For 11 crystals with the wurtzite structure, the density, minimum direct gap and lattice parameter a given in the table were obtained from TM calculations performed with VASP 6.6.1. The mean atomic mass given in the table follows from the composition alone and does not depend on the calculations.

\begin{tabular}{lrrrr}
\hline
crystal & density (g/cm³) & minimum direct gap (eV) & mean atomic mass (u) & a (Å) \\
\hline
BeO & 3.0 & 7.623 & 13 & 2.6945 \\
AlN & 3.3 & 4.288 & 20 & 3.1053 \\
SiC & 3.2 & 3.963 & 20 & 3.0668 \\
MgS & 2.1 & 3.693 & 28 & 4.0100 \\
MgO & 2.8 & 3.409 & 20 & 3.3012 \\
MgTe & 3.8 & 2.852 & 76 & 4.5469 \\
BP & 3.0 & 2.777 & 21 & 3.1720 \\
ZnS & 4.2 & 2.381 & 49 & 3.7974 \\
GaN & 6.1 & 1.885 & 42 & 3.1938 \\
BSb & 6.2 & 1.416 & 66 & 3.6681 \\
AlSb & 4.3 & 1.190 & 74 & 4.3300 \\
\hline
\end{tabular}

In general, a larger lattice parameter a goes along with a higher mean atomic mass in this set. For MgS and BSb the tendency does not hold. With 4.0100 Å, the lattice parameter a of MgS is larger than the 3.6681 Å of BSb, yet its mean atomic mass, 28 u, is lower than 66 u.

An additional exception appears for MgO and BP, where the larger lattice parameter a belongs to MgO (3.3012 Å, as opposed to 3.1720 Å) even though the mean atomic mass of MgO is lower (20 u compared with 21 u). A mean lattice parameter a of 3.9527 Å is found for the 3 crystals that contain magnesium, against 3.3785 Å for the remaining crystals.